Density of states near the Fermi level, formation energy and mean nearest-neighbour distance of crystals of space group R-3m

Here we have 16 crystals of space group R-3m, and for each of them the density of states near the Fermi level, formation energy and mean nearest-neighbour distance as calculated with PBE. The calculations were run in VASP.

```
crystal     DOS within 0.2 eV of the Fermi level (states/eV per atom)  formation energy (eV/atom)  mean nearest-neighbour distance (Å)
MnNi                                                            1.734                       0.095                               2.4653
Y4MgScRu2                                                       1.009                      -0.091                               3.0620
Y2AlAg5                                                         0.579                      -0.286                               2.9261
Al2Tl2CoAu                                                      0.567                      -0.029                               2.5991
Al4NiRu                                                         0.557                      -0.377                               2.4878
Nb2NO                                                           0.513                      -1.252                               2.2021
Al2Ni3Cu3                                                       0.504                      -0.292                               2.4804
Nb5CN4                                                          0.485                      -0.934                               2.2006
TiNbN2                                                          0.433                      -1.384                               2.1476
Mg2ZnPt3                                                        0.420                      -0.662                               2.6534
Zn4GaAgOs2                                                      0.369                       0.278                               2.6402
ZrTaB2                                                          0.361                      -0.554                               2.3452
Hf3Nb2N5                                                        0.359                      -1.454                               2.2394
Zn2TeSe                                                         0.326                      -0.271                               2.7502
Hf2Ta3C5                                                        0.261                      -0.811                               2.2610
Mg2BiBr                                                         0.142                      -0.543                               2.9867
```

No crystal in the table exceeds Zn4GaAgOs2 in formation energy, which reaches 0.278 eV/atom there, and none falls below Hf3Nb2N5, at -1.454 eV/atom. The mean nearest-neighbour distance and the formation energy tend to move together. A larger mean nearest-neighbour distance usually comes with a higher formation energy, but not in every case. The tendency does not always hold. For Mg2BiBr the mean nearest-neighbour distance is 2.9867 Å, for MnNi it is 2.4653 Å. The formation energy of Mg2BiBr is -0.543 eV/atom, which is lower than the 0.095 eV/atom of MnNi. Mg2ZnPt3 and Zn4GaAgOs2 have nearly the same mean nearest-neighbour distance, 2.6534 Å and 2.6402 Å, yet their formation energies differ clearly: -0.662 eV/atom against 0.278 eV/atom.